# Computed defect formation energy and maximum shift of a host atom of selected point defects in crystals that contain silicon

Values of defect formation energy and maximum shift of a host atom were computed with PBE in the unnamed plane-wave code for 17 point defects in crystals that contain silicon. They are listed below.

| crystal | crystal structure | defect | defect formation energy (eV) | max. shift of a host atom (Å) |
|---|---|---|---|---|
| VSiC2 | P3m1 | Si-on-C antisite (next to 4 V), cell of 32 atoms | 2.369 | 0.73 |
| Ni3PtSi4 | Pm | Ni vacancy (site 3 of 3), cell of 31 atoms | 1.797 | 0.13 |
| TiSi | Cmmm | Si-on-Ti antisite, cell of 32 atoms | 0.239 | 0.21 |
| LuScSi2O7 | C2 | Lu interstitial, cell of 34 atoms | 3.808 | 0.84 |
| SiO2 | P3_221 | Si vacancy, cell of 26 atoms | 7.561 | 0.46 |
| ZnHgSiSe4 | I-4 | Si vacancy, cell of 34 atoms | 2.585 | 0.89 |
| YTiSi | P4/nmm | H interstitial, cell of 25 atoms | −0.742 | 0.07 |
| CoCuSi4 | R-3m | Co interstitial, cell of 25 atoms | −0.506 | 2.37 |
| Si2GeN4 | Imma | Si vacancy (4-fold site), cell of 27 atoms | 8.966 | 0.44 |
| Co2NiSi6 | Immm | Si vacancy (4-fold site), cell of 35 atoms | 2.096 | 0.12 |
| VWSi2Ge2 | Amm2 | Si-on-W antisite, cell of 36 atoms | 3.437 | 0.06 |
| Si10GeC | Cm | Si vacancy (site 9 of 10), cell of 35 atoms | 2.970 | 0.57 |
| SiGe4Sn3 | Cm | Sn-on-Si antisite, cell of 32 atoms | 0.007 | 0.24 |
| Si3N4 | I-43d | Si-on-N antisite, cell of 28 atoms | 5.750 | 0.33 |
| Co3IrSi4 | R3 | Ir vacancy, cell of 31 atoms | 1.505 | 0.17 |
| HfTi7Si8 | Pm | Ti vacancy (site 2 of 7), cell of 31 atoms | 3.185 | 0.13 |
| Si2Ge13Sn | P3m1 | H interstitial, cell of 65 atoms | 1.190 | 0.59 |

A clear trend of the defect formation energy with the maximum shift of a host atom is not found for these crystals. Of all crystals in the table, the Co interstitial in CoCuSi4 has the largest maximum shift of a host atom, at 2.37 Å. The Si-on-W antisite in VWSi2Ge2 has the smallest, at 0.06 Å.